**Calculated effective hole mass and effective electron mass of crystals of space group Cm**

For 12 crystals of space group Cm we ran PBE calculations in VASP 6.6.1. The table shows the resulting effective hole mass and effective electron mass. Unlike the other columns, the mean atomic mass is taken from the formula and not from the calculations.

```
crystal	hole mass (mₑ)	mean atomic mass (u)	electron mass (mₑ)
Si13Ge3	0.18	36.44	0.274
Al5SbAs3P3	0.40	47.86	0.448
AlGaSbP	0.43	62.36	0.118
ScAlGaInO6	1.91	35.25	0.332
Mg2CdHgTe4	0.23	109.00	0.098
Mg2ZnCdO4	0.82	36.30	0.238
Zn3Be2Te3S2	0.27	66.11	0.166
K2Na5AgSe4	1.32	51.41	0.194
Al3GaIn2N6	0.58	38.70	0.182
Si3Ge2	0.16	45.90	0.226
Al5Ga3Sb8	0.08	82.38	0.033
Ga2B3As2N3	0.26	36.37	0.387
```

Al5SbAs3P3 comes out on top in effective electron mass, at 0.448 mₑ, while Al5Ga3Sb8 sits at the bottom with 0.033 mₑ. If you compare pairs of crystals, the one with the higher mean atomic mass mostly has the smaller effective electron mass. The tendency does not hold for Al5SbAs3P3 and Mg2ZnCdO4. The mean atomic mass of Al5SbAs3P3 is 47.86 u and that of Mg2ZnCdO4 is 36.30 u, but the effective electron mass of Al5SbAs3P3 (0.448 mₑ) is larger than that of Mg2ZnCdO4 (0.238 mₑ). Whether all of these crystals can be made is not something these calculations answer. Some of them exist only on paper so far.